# Calculated density of states near the Fermi level and substitution energy of copper-doped crystals

All density of states near the Fermi level and substitution energy values in the following table come from PBEsol calculations in VASP. The table covers 14 copper-doped crystals.

| crystal | crystal structure | defect | DOS within 0.4 eV of the Fermi level (states/eV per atom) | substitution energy (eV) |
|---|---|---|---|---|
| CoNi2Si6 | Immm | Cu-doped, cell of 36 atoms | 0.21 | 0.8 |
| Sr3CrN3 | P6_3/m | Cu-doped, cell of 28 atoms | 0.24 | 2.9 |
| Pt2SiGe | Pmc2_1 | Cu-doped, cell of 32 atoms | 0.27 | 1.3 |
| Li3Ag | P6_3/mmc | Cu-doped, cell of 24 atoms | 0.34 | 0.2 |
| LuZnInNi | F-43m | Cu-doped, cell of 32 atoms | 0.46 | 0.0 |
| Al3CoNi2 | P-3m1 | Cu-doped, cell of 36 atoms | 0.53 | 0.5 |
| Li4TiNb3 | R-3m | Cu-doped, −1% biaxial strain in the (111) plane, cell of 32 atoms | 0.67 | -1.1 |
| Mn2CoIrGe2 | P-6m2 | Cu-doped, cell of 36 atoms | 0.72 | 0.4 |
| Al2GaCo2 | P3m1 | Cu-doped, cell of 30 atoms | 0.75 | 1.5 |
| MnNi | P4/mmm | Cu-doped, cell of 36 atoms | 0.90 | 0.3 |
| YZn | CsCl type | Cu-doped, cell of 32 atoms | 0.91 | 0.3 |
| Ir | fcc | Cu-doped, cell of 27 atoms | 0.96 | 0.8 |
| MnFe3Ni2Pt2 | Pmmm | Cu-doped, cell of 32 atoms | 1.13 | 0.9 |
| AlCo2Ni | I4/mmm | Cu-doped, cell of 32 atoms | 1.21 | 0.5 |

Sorting the table by substitution energy does not bring the density of states near the Fermi level values into any recognizable order. I split the table into the 3 crystals that contain manganese and the remaining ones. Their mean densities of states near the Fermi level are 0.92 states/eV per atom and 0.60 states/eV per atom. For the defect energies, the defects are neutral and any atom added or removed is exchanged with its pure element.